Listed here are 10 crystals of two elements together with their density of states near the Fermi level and formation energy. The calculations used PBEsol as implemented in VASP 6.6.1.

```
crystal  structure  DOS within 0.2 eV of the Fermi level (states/eV per atom)  formation energy (eV/atom)
In4Mo         Immm                                                        0.6                       0.487
CuAg        P2_1/m                                                        0.3                       0.082
Nb3Cu         Cmmm                                                        0.8                       0.027
CoIr          C2/m                                                        1.3                       0.022
Li5Mg        P-6m2                                                        0.5                      -0.012
TaAu3       P4/mmm                                                        0.5                      -0.100
Nb2Au3      I4/mmm                                                        0.7                      -0.167
MnGa4        Im-3m                                                        0.4                      -0.210
Al2Ni         Cmcm                                                        0.4                      -0.354
Ti2N          R-3m                                                        0.8                      -1.411
```

The density of states near the Fermi level and the formation energy of these crystals vary independently, as far as the table shows. Formation energy ranges from -1.411 eV/atom for Ti2N up to 0.487 eV/atom for In4Mo.